# Calculated maximum zone-centre phonon frequency without LO shift and band gap for crystals of four elements

Here are the maximum zone-centre phonon frequency without LO shift and band gap I got for 9 crystals of four elements. All values were calculated in VASP with PBEsol.

<table>
<tr><th>crystal</th><th>max. phonon at Γ, no LO shift (cm⁻¹)</th><th>band gap (eV)</th></tr>
<tr><td>MgZnBiI (P3m1)</td><td>268.2</td><td>0.0</td></tr>
<tr><td>NbCuPtRu (P4mm)</td><td>235.4</td><td>0.0</td></tr>
<tr><td>TlCdSbS (R3m)</td><td>228.8</td><td>0.0</td></tr>
<tr><td>Ga4SbAsP2 (R3m)</td><td>349.3</td><td>0.0</td></tr>
<tr><td>CsLu2AsC (P4mm)</td><td>369.9</td><td>0.5</td></tr>
<tr><td>YScAl2N4 (Pmm2)</td><td>695.9</td><td>0.7</td></tr>
<tr><td>SrTi2GeO6 (P4mm)</td><td>790.9</td><td>1.2</td></tr>
<tr><td>YAl2InN4 (P3m1)</td><td>770.8</td><td>1.3</td></tr>
<tr><td>ScAlGa2O6 (R-3)</td><td>683.4</td><td>3.7</td></tr>
</table>

There was a general tendency for a larger band gap to go with a higher maximum zone-centre phonon frequency without LO shift. One exception was ScAlGa2O6: its band gap was larger than that of SrTi2GeO6 (3.7 eV against 1.2 eV), yet its maximum zone-centre phonon frequency without LO shift was lower (683.4 cm⁻¹ against 790.9 cm⁻¹).